**Work function, surface energy and density of states near the Fermi level of films that contain nitrogen**

The table below lists the work function, surface energy and density of states near the Fermi level of 15 films that contain nitrogen, all calculated with PBE in VASP 6.6.1.

| crystal | crystal structure | film | work function (eV) | surface energy (J/m²) | DOS within 0.2 eV of the Fermi level (states/eV per atom) |
|---|---|---|---|---|---|
| Ti2CrN3(010) | Immm | 4.2 Å | 3.34 | 1.080 | 0.4 |
| HfTiVN3(010) | Imm2 | 6.5 Å | 2.81 | 1.257 | 0.5 |
| TiNbCN(110) | P4/mmm | 8.8 Å | 3.34 | 1.314 | 0.4 |
| HfTiN2(010) | Pmmn | 6.6 Å | 2.45 | 1.355 | 0.4 |
| ZrHfN2(110) | P4/mmm | 9.1 Å | 2.17 | 1.463 | 0.4 |
| Hf5CN4(110) | I4/m | 5.1 Å | 2.69 | 2.052 | 0.3 |
| WMoN(110) | P2/m | 7.4 Å | 4.04 | 2.237 | 0.7 |
| ZrTi7N4(010) | Amm2 | 10.5 Å | 3.57 | 2.246 | 0.8 |
| TaNb2N3(10-10) | P-62m | 4.5 Å | 4.09 | 2.453 | 0.7 |
| ZrTi3N4(11-20) | R-3m | 7.7 Å | 2.89 | 2.540 | 0.5 |
| NbMoN2(11-20) | P6_3/mmc | 7.3 Å | 3.82 | 2.553 | 0.6 |
| ZrN(110) | rock salt | 13.0 Å | 2.92 | 2.586 | 0.5 |
| ZrHfCN(100) | Pmn2_1 | 4.8 Å | 3.42 | 2.706 | 0.6 |
| ZrTi2N3(001) | Immm | 18.6 Å | 3.35 | 2.722 | 0.4 |
| VN(11-20) | WC type | 8.2 Å | 4.09 | 3.216 | 0.7 |

- Mean work function: 2.71 eV for the 5 crystals that contain hafnium, 3.54 eV for all others.
- On the whole, density of states near the Fermi level goes up with work function: where the work function is larger, the density of states near the Fermi level tends to be higher too.
- This does not hold for ZrTi2N3(001) and HfTiVN3(010), though: the work function of ZrTi2N3(001) is larger (3.35 eV compared with 2.81 eV), yet its density of states near the Fermi level is lower than that of HfTiVN3(010) (0.4 states/eV per atom compared with 0.5 states/eV per atom).